Comparing transverse speed of sound, shear modulus and volume per atom in crystals of two elements

The table below collects the transverse speed of sound, shear modulus and volume per atom for 12 crystals of two elements, computed with r2SCAN in the unnamed code. One column doesn't come from the calculations at all. The mean atomic mass follows directly from each formula.

| crystal | structure | transverse speed of sound (km/s) | mean atomic mass (u) | shear modulus (GPa) | volume per atom (Å³) |
|---|---|---|---|---|---|
| SiO2 | P4_2/mnm | 7.29 | 20.03 | 226.56 | 7.8 |
| GeO2 | P3_121 | 2.53 | 34.88 | 27.23 | 13.6 |
| Al2Ru | Pnma | 3.91 | 51.68 | 94.58 | 13.8 |
| WO3 | Cmcm | 3.17 | 57.96 | 69.17 | 14.0 |
| AlRh | R-3m | 3.12 | 64.95 | 75.54 | 13.9 |
| Ca2Sb | I4/mmm | 2.88 | 67.31 | 29.36 | 31.6 |
| Ag2F | CdI2 type | 1.57 | 78.25 | 21.53 | 14.8 |
| Ge7Sn | Pmn2_1 | 2.91 | 78.39 | 45.37 | 24.3 |
| WC | WC type | 4.36 | 97.93 | 296.89 | 10.4 |
| TiW2 | CdI2 type | 2.46 | 138.52 | 87.69 | 15.9 |
| Lu5Sn3 | P6_3/mcm | 2.31 | 153.87 | 52.20 | 26.1 |
| TaW7 | Im-3m | 2.80 | 183.48 | 147.84 | 16.1 |

Of all the crystals here, WC gives the highest shear modulus, 296.89 GPa, and Ag2F the lowest shear modulus, 21.53 GPa. Most of the time, the crystal with the higher shear modulus is also the one with the higher transverse speed of sound.

Take TiW2 and Ge7Sn, though. The shear modulus of TiW2 is higher, 87.69 GPa to 45.37 GPa, but its transverse speed of sound, at 2.46 km/s, is lower than the 2.91 km/s of Ge7Sn. A further pair goes against the trend. Comparing TaW7 with WO3, the shear modulus is 147.84 GPa against 69.17 GPa, so TaW7 has the higher shear modulus, while its transverse speed of sound comes out lower: 2.80 km/s against 3.17 km/s.